Longitudinal speed of sound, density, estimated Vickers hardness and mean nearest-neighbour distance of crystals of four elements

For 10 crystals of four elements, longitudinal speed of sound, density, estimated Vickers hardness and mean nearest-neighbour distance were calculated with MACE-MPA-0, using MACE. The results are tabulated below.

```
crystal             longitudinal speed of sound (km/s)  density (g/cm³)  estimated Vickers hardness (GPa)  mean nearest-neighbour distance (Å)
GaIn5Sb2As4 (Pm)                                   3.7             5.35                              2.95                                2.648
Al2GaP2N (P3m1)                                    7.1             3.25                              6.88                                2.142
Al2InBAs4 (Cm)                                     4.9             4.39                              4.26                                2.333
AlGa5As2P4 (Cm)                                    5.7             4.14                              6.36                                2.391
AlGa2As2N (Pm)                                     4.9             4.86                              4.92                                2.197
In3B2As3P2 (R3m)                                   4.5             4.93                              3.49                                2.305
Al3GaIn4P8 (P3m1)                                  5.8             3.78                              5.47                                2.442
Al2Ga2SbAs3 (Pm)                                   4.8             4.51                              4.58                                2.502
Al2In2Sb3As (Cmm2)                                 4.0             4.83                              3.23                                2.637
GaIn3SbP3 (R3m)                                    4.4             4.78                              3.93                                2.527
```

In most pairs of crystals, the one with the higher longitudinal speed of sound also has the higher estimated Vickers hardness. Al2InBAs4 and Al2Ga2SbAs3 go against this tendency. Al2InBAs4 has the higher longitudinal speed of sound (4.9 km/s against 4.8 km/s), yet its estimated Vickers hardness is lower: 4.26 GPa against 4.58 GPa. Of all entries, Al2GaP2N shows the highest longitudinal speed of sound (7.1 km/s) and GaIn5Sb2As4 the lowest (3.7 km/s).